Distance to the site's neighbours and change in volume per atom of point defects in crystals that contain selenium

We calculated the distance to the site's neighbours and change in volume per atom of 11 point defects in crystals that contain selenium with rVV10, using the unnamed plane-wave code, and the results are collected in the table.

| crystal | crystal structure | defect | mean distance to neighbours (Å) | change in volume (%) |
|---|---|---|---|---|
| Ge8Te3Se3S2 | Pm | 12.5% Bi | 3.0807 | 1.85 |
| Zr2Hf3SeS9 | Cm | I-doped, cell of 30 atoms | 2.9968 | 2.89 |
| MoTeSe | P-6m2 | Bi-doped, cell of 24 atoms | 2.9193 | 0.11 |
| Ge2SnPbSe4 | Pm | In-doped, +2.25% biaxial strain in the (001) plane, cell of 32 atoms | 2.9066 | 0.16 |
| Mo4Te4Se3S | P3m1 | Ta-doped, cell of 48 atoms | 2.7962 | 0.38 |
| Sn2TeSeS2 | Cm | As-doped, cell of 24 atoms | 2.7778 | 0.19 |
| TiSe5 | Cmcm | 3.33% Te | 2.7589 | 0.94 |
| VSe2 | CdI2 type | Br-doped, cell of 27 atoms | 2.7017 | 0.20 |
| Se | P3_121 | 11.1% Al | 2.6184 | -11.35 |
| HgSe | P3_221 | Si-doped, cell of 24 atoms | 2.5867 | -2.67 |
| Hf2TeSeS2 | P3m1 | 25% Sc | 2.4842 | -0.08 |

Of all the crystals listed, Ge8Te3Se3S2 with 12.5% Bi has the largest distance to the site's neighbours (3.0807 Å) and Hf2TeSeS2 with 25% Sc the smallest (2.4842 Å). As a rule, though not a strict one, the crystals with a larger change in volume per atom are also those with a larger distance to the site's neighbours. One exception is TiSe5 with 3.33% Te compared with Bi-doped MoTeSe. Although the change in volume per atom of TiSe5 with 3.33% Te is larger, at 0.94 % against 0.11 %, its distance to the site's neighbours of 2.7589 Å is smaller than the 2.9193 Å of Bi-doped MoTeSe.